## Computed band gaps for crystals that contain selenium

We calculated the band gaps of 7 crystals that contain selenium with RPBE+D3(BJ), using PySCF 2.15.1, and collected the results in the table below. The crystal structures were relaxed beforehand with PBE+D3(BJ). The mean atomic mass is not a calculated result. It follows from the formula.

```
crystal   structure  band gap (eV)  mean atomic mass (u)
Sb2Te2Se        R3m           0.19                 115.5
Sb2Te2Se       R-3m           0.00                 115.5
InBiSe3         R3m           0.68                 112.1
Sb2Se3         Pnma           0.85                  96.1
GaInSe2      P6_3mc           0.52                  85.6
Sn3Se4S2         R3           0.61                  81.8
Ga4SeS3        P3m1           1.43                  56.8
```

On the whole, the mean atomic mass drops as the band gap rises, though not in every case. The tendency does not hold for InBiSe3 and GaInSe2. With 0.68 eV, InBiSe3 has a larger band gap than GaInSe2 (0.52 eV), while its mean atomic mass, 112.1 u, is higher than that of GaInSe2 (85.6 u).

Likewise, Sb2Se3 has a larger band gap than Sn3Se4S2, at 0.85 eV against 0.61 eV, and still a higher mean atomic mass, at 96.1 u against 81.8 u. Ga4SeS3 has the largest band gap in the table, at 1.43 eV. Sb2Te2Se (R-3m) has the smallest band gap, at 0.00 eV. The 3 crystals that contain antimony have a mean band gap of 0.35 eV, the rest one of 0.81 eV.